This table covers 9 crystals of space group P-3m1. Their formation energy, density and maximum atomic spin moment come from PBE calculations run in VASP 6.6.1.

| crystal | formation energy (eV/atom) | density (g/cm³) | max. spin moment of an atom (μB) |
|---|---|---|---|
| CoRu5 | 0.0521 | 11.7 | 1.2 |
| AlFe2Co3 | −0.2559 | 7.5 | 2.8 |
| Fe3Co4Ni2Si3 | −0.3307 | 7.5 | 2.8 |
| NbMnAs2 | −0.4267 | 7.3 | 2.9 |
| NbCr2C3 | −0.0896 | 6.7 | 1.6 |
| MnCdSe2 | −0.4051 | 6.1 | 4.3 |
| CaMn3Te4 | −0.4380 | 5.8 | 4.0 |
| MnNiP2 | −0.4774 | 5.7 | 2.0 |
| NaLiFe4O6 | −1.2837 | 4.8 | 3.8 |

Of all entries, CoRu5 reaches the highest density (11.7 g/cm³) and NaLiFe4O6 the lowest (4.8 g/cm³). Crystals with a higher density mostly have a higher formation energy as well. Compare Fe3Co4Ni2Si3 with NbCr2C3: the density is 7.5 g/cm³ against 6.7 g/cm³, while the formation energy is −0.3307 eV/atom against −0.0896 eV/atom, so Fe3Co4Ni2Si3 has the lower formation energy despite the higher density. For the rest of the table the mean density is 6.1 g/cm³, compared with 8.9 g/cm³ for the 3 crystals that contain cobalt.

PBE usually gives volumes slightly larger than measured, and so densities slightly too low.